The table lists the shear modulus and density of 18 crystals that contain tantalum, calculated with PET-OMat-S in UPET 0.3.1.

| crystal | shear modulus (GPa) | density (g/cm³) |
|---|---|---|
| TaNb2VN4 (Pmm2) | 212.87 | 9.37 |
| TaB2 (R-3m) | 197.50 | 11.39 |
| TaNbVCN2 (Pm) | 136.92 | 9.11 |
| Hf5TaN6 (P2/m) | 125.48 | 13.94 |
| NaTaO3 (cubic perovskite) | 109.33 | 6.64 |
| ZrTaSi2 (P2_1/m) | 99.09 | 8.29 |
| Ta2VMoP4 (Pm) | 95.62 | 8.64 |
| Ta3VN2 (P3m1) | 85.61 | 13.40 |
| Ta2CrMoP4 (Pm) | 83.04 | 8.76 |
| TiTaPtRu (Pmmm) | 73.85 | 13.84 |
| Ta6AlPt (P-4m2) | 72.18 | 15.51 |
| TiTaNb2Rh4 (Amm2) | 69.88 | 10.85 |
| TaNb5W6 (Cm) | 65.27 | 14.14 |
| Ta3Nb3Co2S12 (P321) | 63.64 | 6.47 |
| ScTaIn2 (Cmmm) | 45.20 | 9.08 |
| TiTaV2Si4 (Pmm2) | 43.86 | 6.38 |
| Ta7W (P2/m) | 39.70 | 16.77 |
| TaNbTe8 (P422) | 11.65 | 7.16 |

At 16.77 g/cm³, the density of Ta7W is the highest in the table. That of TiTaV2Si4, at 6.38 g/cm³, is the lowest. The shear modulus does not follow the density in any clear way here. The density hardly separates TaNbVCN2 from ScTaIn2 (9.11 g/cm³ against 9.08 g/cm³), while the shear modulus does (136.92 GPa against 45.20 GPa). The calculations do not establish that each of these crystals can be made, and some exist only on paper.